Films that contain mercury: calculated band gap and ionisation energy

Calculations with LDA in CP2K 2026.2 provided the band gap and ionisation energy of 9 films that contain mercury, which are listed in the table below. All calculations start from structures relaxed beforehand with PBE.

| crystal | crystal structure | film | band gap (eV) | ionisation energy (eV) |
|---|---|---|---|---|
| ZnCdHgS3(11-20) | P3m1 | 6.1 Å | 1.466 | 6.0 |
| ZnHg4Te5(100) | I-4m2 | 9.3 Å | 0.744 | 5.2 |
| Cu2HgI4(101) | I-42m | 11.1 Å | 0.929 | 5.4 |
| Cd4HgS5(11-20) | R3m | 6.3 Å | 1.415 | 6.0 |
| ZnCd2Hg2Te5(11-20) | R3m | 4.6 Å | 1.778 | 5.5 |
| ZnHg4S5(11-20) | R3m | 4.2 Å | 1.427 | 5.9 |
| Zn2Hg2TeSe2S(11-20) | R3m | 6.4 Å | 1.117 | 5.7 |
| MgHg2Te2Se(100) | I-4m2 | 4.6 Å | 1.284 | 5.6 |
| Cs2HgO2(110) | I4/mmm | 12.8 Å | 1.898 | 3.8 |

Here the ionisation energy varies without clear regard to the band gap. The 4 crystals that contain sulfur have a mean ionisation energy of 5.9 eV, while the others average 5.1 eV.